# Results for crystals of space group P6_3/mmc: density, formation energy and mean nearest-neighbour distance

The table lists the density, formation energy and mean nearest-neighbour distance of 7 crystals of space group P6_3/mmc. All values were calculated with PBEsol in Quantum ESPRESSO.

| crystal | density (g/cm³) | formation energy (eV/atom) | mean nearest-neighbour distance (Å) |
|---|---|---|---|
| Rb3Sb | 3.3 | -0.37 | 3.660 |
| Sr2Ge | 4.4 | -0.50 | 3.275 |
| Ca2Ge | 3.3 | -0.61 | 3.081 |
| Ti3Pb | 8.1 | -0.11 | 2.880 |
| Zn2Pb | 9.7 | 0.10 | 2.855 |
| Mg2Ge | 3.5 | -0.15 | 2.813 |
| KAuO | 7.2 | -0.35 | 2.544 |

The formation energy and the density tend to rise together. Where the formation energy is higher, the density is mostly higher too. The tendency fails for Rb3Sb and Sr2Ge. Of the two, Rb3Sb has the higher formation energy, with -0.37 eV/atom against -0.50 eV/atom. But the density of Rb3Sb is lower: 3.3 g/cm³ against 4.4 g/cm³.

The mean density is 3.7 g/cm³ for the 3 crystals that contain germanium. It is 7.1 g/cm³ for the remaining crystals. Along Mg2Ge 3.5 g/cm³, Ca2Ge 3.3 g/cm³, Sr2Ge 4.4 g/cm³, one element is replaced by the next one down its group. The density follows no steady direction.